We report the band gaps of 13 crystals that contain selenium, calculated at the PBEsol+D3(BJ) level with GPAW 26.7.0. All structures had been relaxed with PBE before these calculations. Unlike the other columns, the mean atomic mass follows from the composition.

```
crystal         structure  band gap (eV)  mean atomic mass (u)
Hg2TeSe             P-4m2          0.000                 151.9
Hg2TeSe              P3m1          0.000                 151.9
Te5Se                  P2          0.189                 119.5
CdHgSeS               R3m          0.000                 106.0
ZnHgSe2              P3m1          0.000                 106.0
Cd3TeSeS             Imm2          0.362                  96.0
Cd3TeSeS             P3m1          0.000                  96.0
MgCd2HgSe4           Pmm2          0.387                  95.7
InCuSe2             I-42d          0.000                  84.1
ZnAg2SiSe4            I-4          0.669                  78.1
ZnSe               P6_3mc          1.078                  72.2
Mg3Zn3Hg2Se4S4         P1          1.026                  69.6
Na4SeS               Amm2          1.264                  33.8
```

The 4 crystals that contain zinc have a mean band gap of 0.693 eV, compared with 0.245 eV for the rest. As a general tendency, the band gap is smaller in crystals whose mean atomic mass is higher. An exception appears for Te5Se and Cd3TeSeS (P3m1), where Te5Se has the higher mean atomic mass (119.5 u against 96.0 u) but a larger band gap (0.189 eV against 0.000 eV).